# Computed mean nearest-neighbour distance and density of states near the Fermi level across crystals that contain silicon

The mean nearest-neighbour distance and density of states near the Fermi level of 9 crystals that contain silicon were computed in Quantum ESPRESSO at the PBEsol level and are listed here.

```
crystal,structure,mean nearest-neighbour distance (Å),DOS within 0.2 eV of the Fermi level (states/eV per atom)
TiTaSi2Ge2,F222,2.569,0.28
SrAu2Si2,I4/mmm,2.639,0.31
CoNiRuSi6,Imm2,2.317,0.34
Zr2CoSi2,C2/m,2.448,0.70
VCr3Si4,R3,2.308,0.91
NiRu3Si4,R3,2.382,0.66
Ti3Ta3Si4,Amm2,2.492,0.34
MnNi2Si,Heusler,2.433,0.68
ZrHfSi2Ge2,C2,2.670,0.31
```

As the density of states near the Fermi level increases, the mean nearest-neighbour distance mostly decreases. Compare Zr2CoSi2 with CoNiRuSi6: the density of states near the Fermi level is 0.70 states/eV per atom against 0.34 states/eV per atom, while the mean nearest-neighbour distance is 2.448 Å against 2.317 Å, so Zr2CoSi2 has the larger mean nearest-neighbour distance despite the higher density of states near the Fermi level. Of all entries, ZrHfSi2Ge2 reaches the largest mean nearest-neighbour distance (2.670 Å) and VCr3Si4 the smallest (2.308 Å).